For 7 crystals with the cubic perovskite structure, band gaps were calculated with rev-vdW-DF2 in VASP, and the table gives the results. Before these calculations, all structures had been relaxed with r2SCAN. Mean atomic masses come from the formulas, not from the calculations.

```
crystal	mean atomic mass (u)	band gap (eV)
BaTiO3	46.64	1.77
SrHfO3	62.82	3.77
HfPbO3	86.74	2.44
BaTiS3	56.28	0.00
CaHfO3	53.31	3.71
HfGeO3	59.82	1.50
BaBiO3	78.86	0.00
```

The table shows no clear tendency connecting band gap with mean atomic mass. Averaged over the 3 crystals that contain barium, the band gap is 0.59 eV, against 2.85 eV for the rest.